Each row of the table is one of 12 films with (001) faces. The columns give the mean nearest-neighbour distance and surface energy. All entries were obtained with MACE-MPA-0 in MACE.

```
crystal        crystal structure    film  mean nearest-neighbour distance (Å)  surface energy (J/m²)
Cr3Se4(001)                 C2/m  11.4 Å                               2.4569                  0.960
Al4Ga(001)                  C2/m   6.1 Å                               2.8142                  0.979
CoAs(001)                   Pnma   5.9 Å                               2.3213                  1.098
SrRuO3(001)                 Pnma  11.2 Å                               2.0669                  1.139
NiPdGe(001)               P4/nmm   6.3 Å                               2.5147                  1.189
GaInO3(001)                 C2/m  11.9 Å                               1.9168                  1.252
GeO2(001)               P4_12_12   9.1 Å                               1.7347                  1.343
MnAlGe(001)               P4/nmm  17.5 Å                               2.5355                  1.356
Co2NiSi6(001)               Immm   5.6 Å                               2.2971                  1.497
W3Si5Ge(001)                  C2   6.6 Å                               2.5632                  1.780
Ta2VC3(001)                 Immm   9.2 Å                               2.1247                  2.731
W(001)                       bcc   9.5 Å                               2.7089                  4.060
```

No crystal in the table exceeds the mean nearest-neighbour distance of Al4Ga(001), which is 2.8142 Å. None falls below that of GeO2(001), which is 1.7347 Å. A crystal's surface energy gives no clear hint of its mean nearest-neighbour distance in this set. Compare GeO2(001) with MnAlGe(001). Their surface energies nearly match, 1.343 J/m² against 1.356 J/m². Their mean nearest-neighbour distances, 1.7347 Å and 2.5355 Å, are clearly apart.